The table below lists the ionisation energy, band gap and electron affinity of 10 films with (11-20) faces, all calculated with SCAN in VASP 6.6.1. Before these calculations, the crystal structures had been relaxed with LDA.

```json
[
  {"crystal": "B2PN(11-20)", "crystal structure": "R3m", "film": "8.6 Å", "ionisation energy (eV)": 4.944, "band gap (eV)": 0.451, "electron affinity (eV)": 4.5},
  {"crystal": "SnPbTe2(11-20)", "crystal structure": "R-3m", "film": "8.9 Å", "ionisation energy (eV)": 4.553, "band gap (eV)": 0.659, "electron affinity (eV)": 3.9},
  {"crystal": "CaBe2As2(11-20)", "crystal structure": "P-3m1", "film": "11.4 Å", "ionisation energy (eV)": 4.071, "band gap (eV)": 1.328, "electron affinity (eV)": 2.7},
  {"crystal": "ScAlN2(11-20)", "crystal structure": "P-6m2", "film": "7.0 Å", "ionisation energy (eV)": 3.498, "band gap (eV)": 1.445, "electron affinity (eV)": 2.1},
  {"crystal": "CdHgSeS(11-20)", "crystal structure": "P3m1", "film": "8.4 Å", "ionisation energy (eV)": 5.901, "band gap (eV)": 1.549, "electron affinity (eV)": 4.4},
  {"crystal": "ScInO3(11-20)", "crystal structure": "R3c", "film": "5.4 Å", "ionisation energy (eV)": 6.167, "band gap (eV)": 2.656, "electron affinity (eV)": 3.5},
  {"crystal": "Zn5TeSe4(11-20)", "crystal structure": "R3m", "film": "4.0 Å", "ionisation energy (eV)": 5.844, "band gap (eV)": 2.854, "electron affinity (eV)": 3.0},
  {"crystal": "Mg4Se3S(11-20)", "crystal structure": "R3m", "film": "10.3 Å", "ionisation energy (eV)": 6.453, "band gap (eV)": 3.477, "electron affinity (eV)": 3.0},
  {"crystal": "Cs2ICl(11-20)", "crystal structure": "R-3m", "film": "10.0 Å", "ionisation energy (eV)": 5.304, "band gap (eV)": 4.392, "electron affinity (eV)": 0.9},
  {"crystal": "K2ICl(11-20)", "crystal structure": "R-3m", "film": "11.4 Å", "ionisation energy (eV)": 5.569, "band gap (eV)": 4.447, "electron affinity (eV)": 1.1}
]
```

Most of the time, the crystals whose band gap is larger are the ones whose electron affinity is smaller. ScInO3(11-20) and CaBe2As2(11-20) depart from this pattern. The band gap is larger for ScInO3(11-20) (2.656 eV) than for CaBe2As2(11-20) (1.328 eV), yet the electron affinity of ScInO3(11-20), at 3.5 eV, is larger than the 2.7 eV found for CaBe2As2(11-20). The same thing happens with Zn5TeSe4(11-20) and ScAlN2(11-20). Even though Zn5TeSe4(11-20) has the larger band gap, at 2.854 eV versus 1.445 eV, its electron affinity is larger: 3.0 eV for Zn5TeSe4(11-20) and 2.1 eV for ScAlN2(11-20). The largest band gap we found belongs to K2ICl(11-20), at 4.447 eV. The smallest belongs to B2PN(11-20), at 0.451 eV.